We calculated the maximum zone-centre phonon frequency without LO shift, density of states near the Fermi level and volume per atom for 11 crystals of two elements, using HSE06 in the unnamed plane-wave code, and collected the results in the table that follows.

| crystal | max. phonon at Γ, no LO shift (cm⁻¹) | DOS within 0.2 eV of the Fermi level (states/eV per atom) | volume per atom (Å³) |
|---|---|---|---|
| VAu3 (Cu3Au type) | 168.7 | 0.4 | 17.49 |
| Zr3Ag (I4/mmm) | 189.5 | 1.0 | 21.39 |
| AgPt3 (Cu3Au type) | 203.5 | 0.7 | 15.52 |
| Re3Ge (Pm-3n) | 217.4 | 0.8 | 14.52 |
| Nb4W5 (P-3m1) | 248.5 | 0.5 | 16.55 |
| FeSn (P6/mmm) | 263.1 | 0.3 | 19.33 |
| NiGe (Pnma) | 277.2 | 0.2 | 13.17 |
| Al3Pt (Cu3Au type) | 347.5 | 0.4 | 14.92 |
| Al5Cu (C2/m) | 349.1 | 0.4 | 15.53 |
| NbC (WC type) | 515.5 | 0.7 | 11.40 |
| NbN (NiAs type) | 693.1 | 0.1 | 10.45 |

If you run down the column, Zr3Ag has the largest volume per atom at 21.39 Å³, and NbN has the smallest at 10.45 Å³. If you sort by volume per atom, the maximum zone-centre phonon frequencies without LO shift tend to drop as you go, so a larger volume per atom mostly goes with a lower maximum zone-centre phonon frequency without LO shift. The tendency does not hold for every pair. FeSn has the larger volume per atom (19.33 Å³ against 15.52 Å³ for AgPt3), yet its maximum zone-centre phonon frequency without LO shift of 263.1 cm⁻¹ is higher than that of AgPt3, at 203.5 cm⁻¹. The mean volume per atom is 12.80 Å³ for the 3 crystals that contain niobium and 16.48 Å³ for all the rest.